### Calculated surface energy, electron affinity, minimum direct gap and ionisation energy of films that contain oxygen

For 10 films that contain oxygen I ran PBEsol calculations in GPAW. The table shows the resulting surface energy, electron affinity, minimum direct gap and ionisation energy.

```
crystal	crystal structure	film	surface energy (J/m²)	electron affinity (eV)	minimum direct gap (eV)	ionisation energy (eV)
ZrO2(101)	P4_2/nmc	5.9 Å	1.140	3.069	3.94	6.67
YAlO3(100)	Pnma	10.7 Å	1.613	2.759	3.58	6.34
AlBiO3(11-20)	R3c	10.7 Å	1.345	3.812	2.25	5.95
PtGeO3(010)	Cc	17.6 Å	1.368	5.429	0.42	5.83
ScAl2InO6(10-10)	P-3m1	11.2 Å	1.183	3.869	1.96	5.78
HfO2(100)	P4_2/nmc	10.7 Å	1.264	2.022	3.73	5.71
MgZnO2(11-20)	R3m	9.7 Å	1.230	3.692	1.97	5.57
CsCNO(010)	Pnma	9.6 Å	0.058	1.141	4.47	5.55
Nb2SeCO2(100)	P2_1	5.4 Å	0.816	4.239	1.16	5.23
Mg2CdO3(010)	Immm	6.7 Å	0.768	3.197	1.86	5.06
```

Crystals with a higher ionisation energy mostly have a higher surface energy as well, though not in every case. It doesn't hold for every pair. For ZrO2(101) I get an ionisation energy of 6.67 eV and a surface energy of 1.140 J/m², for PtGeO3(010) an ionisation energy of 5.83 eV and a surface energy of 1.368 J/m², so ZrO2(101) has the higher ionisation energy but its surface energy is lower.